This table contains 12 crystals of space group Amm2. For each, the density and Fermi velocity were calculated with PBEsol in VASP.

| crystal | density (g/cm³) | mean Fermi velocity (×10⁵ m/s) |
|---|---|---|
| Hf2NiCu | 12.39 | 2.20 |
| La2InSi | 6.20 | 2.30 |
| CoCuBC | 7.48 | 2.70 |
| ScNbPt2 | 13.03 | 3.23 |
| ScNbSi2 | 4.95 | 3.25 |
| LaZrCoAu | 9.81 | 3.27 |
| ScTaPt2 | 15.21 | 3.31 |
| CaZrSi2 | 3.99 | 4.11 |
| Ca2ZnAg | 4.09 | 4.70 |
| CdSnSbCl | 6.37 | 7.42 |
| InAgSn | 8.43 | 11.10 |
| CdCu | 8.72 | 12.27 |

The table shows no clear relation between the Fermi velocity and the density. The density is highest for ScTaPt2, at 15.21 g/cm³, and lowest for CaZrSi2, at 3.99 g/cm³.